Calculated values of density of states near the Fermi level and volume per atom across crystals that contain yttrium

The table below lists the density of states near the Fermi level and volume per atom of 9 crystals that contain yttrium, calculated with r2SCAN in VASP 6.6.1.

| crystal | structure | DOS within 0.2 eV of the Fermi level (states/eV per atom) | volume per atom (Å³) |
|---|---|---|---|
| YAlAu | half-Heusler | 1.347 | 23.735 |
| LaYPt4Si4 | Cmmm | 0.338 | 18.185 |
| LuYAl6 | P4/mmm | 0.309 | 18.559 |
| YIr5 | P6/mmm | 1.208 | 17.274 |
| Y2GaInAs4 | P4/mmm | 0.386 | 23.611 |
| Y2Si | R-3m | 0.864 | 30.166 |
| KYNb2O6 | P4/mmm | 0.303 | 12.815 |
| YHg2 | P6/mmm | 0.593 | 24.005 |
| BaYFe2O5 | P4/mmm | 0.222 | 12.758 |

Of the crystals listed, Y2Si has the largest volume per atom (30.166 Å³) and BaYFe2O5 the smallest (12.758 Å³). The density of states near the Fermi level and the volume per atom broadly move together: crystals with a higher density of states near the Fermi level mostly show a larger volume per atom. For YIr5 and Y2GaInAs4 the pattern is reversed: YIr5 has the higher density of states near the Fermi level (1.208 states/eV per atom vs 0.386 states/eV per atom) but the smaller volume per atom (17.274 Å³ vs 23.611 Å³).